Change in volume per atom, density of states near the Fermi level and distance to the site's neighbours computed for point defects in crystals that contain titanium

This table contains calculated values of change in volume per atom, density of states near the Fermi level and distance to the site's neighbours for 16 point defects in crystals that contain titanium. The calculations used PBE and were carried out in VASP.

```json
[
  {"crystal": "Ti2WMoSi4", "crystal structure": "Pmm2", "defect": "12.5% Sb", "change in volume (%)": 4.4, "DOS within 0.4 eV of the Fermi level (states/eV per atom)": 0.550, "mean distance to neighbours (Å)": 2.8942},
  {"crystal": "Ti2PtIrSi4", "crystal structure": "Pm", "defect": "12.5% Sc", "change in volume (%)": 1.1, "DOS within 0.4 eV of the Fermi level (states/eV per atom)": 0.490, "mean distance to neighbours (Å)": 2.6931},
  {"crystal": "Ti2CN", "crystal structure": "R-3m", "defect": "7.14% Zr", "change in volume (%)": 2.2, "DOS within 0.4 eV of the Fermi level (states/eV per atom)": 0.323, "mean distance to neighbours (Å)": 2.2231},
  {"crystal": "BaTiGe", "crystal structure": "P4/nmm", "defect": "12.5% In, −1.6% biaxial strain in the (001) plane", "change in volume (%)": 0.1, "DOS within 0.4 eV of the Fermi level (states/eV per atom)": 1.268, "mean distance to neighbours (Å)": 2.8710},
  {"crystal": "Ti4WC5", "crystal structure": "R-3m", "defect": "20% N", "change in volume (%)": -0.6, "DOS within 0.4 eV of the Fermi level (states/eV per atom)": 0.313, "mean distance to neighbours (Å)": 2.1936},
  {"crystal": "HfTiC2", "crystal structure": "Pmmn", "defect": "Mo-doped, cell of 32 atoms", "change in volume (%)": -0.2, "DOS within 0.4 eV of the Fermi level (states/eV per atom)": 0.226, "mean distance to neighbours (Å)": 2.2129},
  {"crystal": "Hf2TiN3", "crystal structure": "I4/mmm", "defect": "Zr-doped, cell of 30 atoms", "change in volume (%)": 0.3, "DOS within 0.4 eV of the Fermi level (states/eV per atom)": 0.368, "mean distance to neighbours (Å)": 2.2648},
  {"crystal": "Ti", "crystal structure": "Cmmm", "defect": "8.33% Hf, +3% biaxial strain in the (10-10) plane", "change in volume (%)": 1.4, "DOS within 0.4 eV of the Fermi level (states/eV per atom)": 1.191, "mean distance to neighbours (Å)": 3.0392},
  {"crystal": "Ti2Al3Ru3", "crystal structure": "P-4m2", "defect": "Pt-doped, cell of 32 atoms", "change in volume (%)": 0.5, "DOS within 0.4 eV of the Fermi level (states/eV per atom)": 0.639, "mean distance to neighbours (Å)": 2.8083},
  {"crystal": "TiC", "crystal structure": "P6_3/mmc", "defect": "P-doped, cell of 32 atoms", "change in volume (%)": 3.2, "DOS within 0.4 eV of the Fermi level (states/eV per atom)": 0.194, "mean distance to neighbours (Å)": 2.2961},
  {"crystal": "Hf3Ti2CN4", "crystal structure": "R3m", "defect": "16.7% Pb", "change in volume (%)": 6.6, "DOS within 0.4 eV of the Fermi level (states/eV per atom)": 0.313, "mean distance to neighbours (Å)": 2.5400},
  {"crystal": "TiCrO4", "crystal structure": "Cmmm", "defect": "V-doped, cell of 24 atoms", "change in volume (%)": -1.0, "DOS within 0.4 eV of the Fermi level (states/eV per atom)": 0.322, "mean distance to neighbours (Å)": 1.9055},
  {"crystal": "TiTaW2Si4", "crystal structure": "Pmm2", "defect": "12.5% Zn", "change in volume (%)": 0.2, "DOS within 0.4 eV of the Fermi level (states/eV per atom)": 0.517, "mean distance to neighbours (Å)": 2.8446},
  {"crystal": "TiAl2", "crystal structure": "Cmmm", "defect": "Ta-doped, cell of 36 atoms", "change in volume (%)": 0.1, "DOS within 0.4 eV of the Fermi level (states/eV per atom)": 0.478, "mean distance to neighbours (Å)": 2.8462},
  {"crystal": "TiTaNbC3", "crystal structure": "P3m1", "defect": "Mo-doped, cell of 24 atoms", "change in volume (%)": -0.7, "DOS within 0.4 eV of the Fermi level (states/eV per atom)": 0.345, "mean distance to neighbours (Å)": 2.2198},
  {"crystal": "HfTiN2", "crystal structure": "P4/nmm", "defect": "12.5% C", "change in volume (%)": 0.9, "DOS within 0.4 eV of the Fermi level (states/eV per atom)": 0.374, "mean distance to neighbours (Å)": 2.2383}
]
```

The data show a tendency for a higher density of states near the Fermi level to go with a larger distance to the site's neighbours. Compare V-doped TiCrO4 (density of states near the Fermi level 0.322 states/eV per atom, distance to the site's neighbours 1.9055 Å) with P-doped TiC (density of states near the Fermi level 0.194 states/eV per atom, distance to the site's neighbours 2.2961 Å). Here the crystal with the higher density of states near the Fermi level has the smaller distance to the site's neighbours.